# Table of density and volume per atom for crystals that contain hafnium

Here we collect the density and volume per atom of 14 crystals that contain hafnium. The values come from calculations with MACE-MPA-0+D3(BJ), run in MACE 0.3.16. The mean atomic mass comes from the chemical formula, not from the calculations.

| crystal | structure | density (g/cm³) | volume per atom (Å³) | mean atomic mass (u) |
|---|---|---|---|---|
| Hf4SiGe3O16 | P-43m | 3.38 | 24.858 | 51 |
| Zr2Hf3Se7S3 | P3m1 | 6.43 | 23.516 | 91 |
| HfSeS | P6_3mc | 7.08 | 22.643 | 97 |
| Hf2TiS6 | C2/m | 5.34 | 20.651 | 66 |
| Zr2HfTiS4O4 | C2 | 4.86 | 17.108 | 50 |
| ZrHfPb2O6 | I4mm | 8.87 | 14.611 | 78 |
| ZrHfPb2O6 | P4/mmm | 8.99 | 14.410 | 78 |
| Hf3GeO8 | Cm | 7.46 | 13.655 | 61 |
| Hf2SiN4 | I-42d | 8.65 | 12.090 | 63 |
| MgHfO3 | Cmcm | 7.09 | 11.755 | 50 |
| HfSnO4 | P-4m2 | 8.87 | 11.274 | 60 |
| HfTiSi2O8 | P2 | 5.39 | 10.544 | 34 |
| SrHfAl2O6 | Imm2 | 6.66 | 10.373 | 42 |
| HfSi2GeO8 | P-1 | 6.48 | 9.292 | 36 |

- The volume per atom ranges from 9.292 Å³ for HfSi2GeO8 to 24.858 Å³ for Hf4SiGe3O16.
- The mean atomic mass tends to follow the volume per atom. When the volume per atom is larger, the mean atomic mass is mostly higher.
- Hf4SiGe3O16 and ZrHfPb2O6 (P4/mmm) go against this trend. Hf4SiGe3O16 has the larger volume per atom of the two, 24.858 Å³ against 14.410 Å³. Yet its mean atomic mass is lower: 51 u against 78 u.
- We can split the table in two. The 4 crystals that contain sulfur average 20.980 Å³ in volume per atom. The others average 13.286 Å³.